Density and mean nearest-neighbour distance for a set of crystals of space group Pmma

For 16 crystals of space group Pmma, the density and mean nearest-neighbour distance were calculated with SevenNet-0, using SevenNet 0.13.0, and are given in the following table. Unlike the other columns, the mean atomic mass is obtained from the formula and not from calculation.

| crystal | density (g/cm³) | mean nearest-neighbour distance (Å) | mean atomic mass (u) |
|---|---|---|---|
| MgPb | 7.2 | 3.258 | 115.75 |
| TiIn | 6.9 | 2.952 | 81.34 |
| IrW | 20.5 | 2.745 | 188.03 |
| IrMo | 15.9 | 2.741 | 144.09 |
| CuAuSn2 | 9.6 | 2.709 | 124.48 |
| Sr6SiGeO2 | 4.2 | 2.693 | 65.84 |
| TiNi | 6.5 | 2.541 | 53.28 |
| Si2GeSn | 4.2 | 2.462 | 61.88 |
| Si3Sn | 3.6 | 2.416 | 50.74 |
| Si5Ge | 2.8 | 2.373 | 35.51 |
| ZrNbN2 | 7.6 | 2.267 | 53.04 |
| MgZnCd2O4 | 6.4 | 2.210 | 47.31 |
| ZrTiO4 | 4.2 | 2.003 | 33.85 |
| LaLuAl2O6 | 7.2 | 1.988 | 46.38 |
| SiGeO4 | 2.4 | 1.649 | 27.45 |
| TaNbB2O8 | 6.4 | 1.578 | 35.29 |

With respect to the density, the extremes are IrW at 20.5 g/cm³ and SiGeO4 at 2.4 g/cm³. A higher mean atomic mass goes, as a rule, with a higher density. A counterexample is provided by Sr6SiGeO2 and LaLuAl2O6. The mean atomic mass is 65.84 u for Sr6SiGeO2 and 46.38 u for LaLuAl2O6, so that of Sr6SiGeO2 is higher. The density is 4.2 g/cm³ for Sr6SiGeO2 and 7.2 g/cm³ for LaLuAl2O6, so that of Sr6SiGeO2 is lower. That Sr6SiGeO2 is less dense than LaLuAl2O6, even with heavier atoms, is explained by the volumes per atom: 26.262 Å³ for Sr6SiGeO2 and 10.641 Å³ for LaLuAl2O6. Another case of this kind concerns Si3Sn and TaNbB2O8. Although the mean atomic mass of Si3Sn (50.74 u) is higher than that of TaNbB2O8 (35.29 u), the density of Si3Sn, 3.6 g/cm³, is lower than the 6.4 g/cm³ found for TaNbB2O8. The lower density of Si3Sn follows from the space its atoms take up. Its volume per atom is 23.299 Å³, against 9.153 Å³ for TaNbB2O8, and this outweighs the greater mean atomic mass of Si3Sn. The 5 crystals that contain silicon have a mean density of 3.4 g/cm³. For the remaining crystals the mean is 8.9 g/cm³.